**The maximum gap near the Fermi level and maximum atomic spin moment of point defects in crystals that contain lithium**

The following table holds results for 6 point defects in crystals that contain lithium, namely their maximum gap near the Fermi level and maximum atomic spin moment. These were computed with HSE06@PBE in GPAW. Before these calculations, the structures had been relaxed with a different method, PBEsol.

| crystal | crystal structure | defect | max. gap near the Fermi level (eV) | max. spin moment of an atom (μB) |
|---|---|---|---|---|
| LiHS | Ama2 | Li vacancy, cell of 47 atoms | 2.6 | 0.3 |
| Li4ZrO4 | Cmcm | 12.5% N | 2.5 | 0.3 |
| LiTaO3 | Cmcm | Sn-doped, cell of 30 atoms | 3.2 | 0.4 |
| SrLi4Se2I2 | P4/mmm | I vacancy (4-fold site), cell of 35 atoms | 1.9 | 0.0 |
| LiNbO3 | R-3 | Nb interstitial, cell of 41 atoms | 2.7 | 0.2 |
| LiCl | R-3m | Cl vacancy, +1% biaxial strain in the (111) plane, cell of 31 atoms | 4.7 | 0.0 |

For these crystals, the maximum atomic spin moment does not follow the maximum gap near the Fermi level in any clear way. Looking at the maximum gap near the Fermi level column, the Cl vacancy in LiCl comes out on top with 4.7 eV and the I vacancy in SrLi4Se2I2 at the bottom with 1.9 eV.